**Table of work function and mean nearest-neighbour distance for films with (110) faces that contain gold**

The table holds calculated work function and mean nearest-neighbour distance for 14 films with (110) faces that contain gold. The method was PBEsol, and the program was the unnamed code.

| crystal | crystal structure | film | work function (eV) | mean nearest-neighbour distance (Å) |
|---|---|---|---|---|
| Ni6AuPd(110) | – | 8 Å, Au at the surface | 5.3 | 2.44 |
| Au7Pt2(110) | – | 13 Å, Pt at the surface | 5.3 | 2.73 |
| Au(110) | fcc | 13.0 Å | 5.1 | 2.82 |
| Ni4Ag3Au11(110) | – | 8 Å, Ni at the surface | 4.8 | 2.57 |
| Au7Pd2(110) | – | 13 Å, Pd at the surface | 4.7 | 2.74 |
| Nb8Au(110) | I4/mmm | 13.7 Å | 4.6 | 2.78 |
| In2CuAu3(110) | P4mm | 5.0 Å | 4.6 | 2.76 |
| In2Cu3Au9Sn4(110) | – | 8 Å, Sn at the surface | 4.6 | 2.77 |
| Al4CuAu(110) | Cmme | 11.0 Å | 4.5 | 2.52 |
| Cu3Ag5Au(110) | – | 12 Å, Cu at the surface | 4.4 | 2.69 |
| Hf4CdAu(110) | – | 9 Å, Cd at the surface | 4.3 | 2.87 |
| Ti3Au2Pd(110) | – | 7 Å, Pd at the surface | 4.1 | 2.61 |
| Ti3CuAu2(110) | – | 7 Å, Cu at the surface | 3.9 | 2.60 |
| Zr4AgAu(110) | P4/mmm | 9.2 Å | 3.8 | 2.89 |

Compare the mean nearest-neighbour distance with the work function. No clear pattern appears.